The table below covers 6 crystals of space group I-42m that contain tellurium. The transverse speed of sound, lattice parameter a and elastic constant C33 in it were calculated with PET-MAD-S 1.6, using UPET.

\begin{tabular}{lrrr}
\hline
crystal & transverse speed of sound (km/s) & a (Å) & C33 (GPa) \\
\hline
TiTl2CdTe4 & 1.280 & 8.6900 & 50 \\
Li2HgPbTe4 & 1.211 & 6.4929 & 30 \\
Hg4Te3Se & 1.240 & 6.4816 & 48 \\
Cu2HgPbTe4 & 1.275 & 6.3016 & 54 \\
TiCu2HgTe4 & 1.413 & 6.1315 & 65 \\
Zn4Te3Se & 2.119 & 5.9966 & 72 \\
\hline
\end{tabular}

If you sort by lattice parameter a, the elastic constant C33 mostly goes down, so a larger lattice parameter a tends to come with a lower elastic constant C33. If you compare TiTl2CdTe4 with Li2HgPbTe4, it goes against the trend. TiTl2CdTe4 has the larger lattice parameter a (8.6900 Å against 6.4929 Å), and still its elastic constant C33 (50 GPa) is higher than that of Li2HgPbTe4 (30 GPa). For Li2HgPbTe4 and Hg4Te3Se the lattice parameter a hardly differs (6.4929 Å and 6.4816 Å), while the elastic constant C33 clearly does (30 GPa and 48 GPa). The lattice parameter a spans from 5.9966 Å for Zn4Te3Se up to 8.6900 Å for TiTl2CdTe4.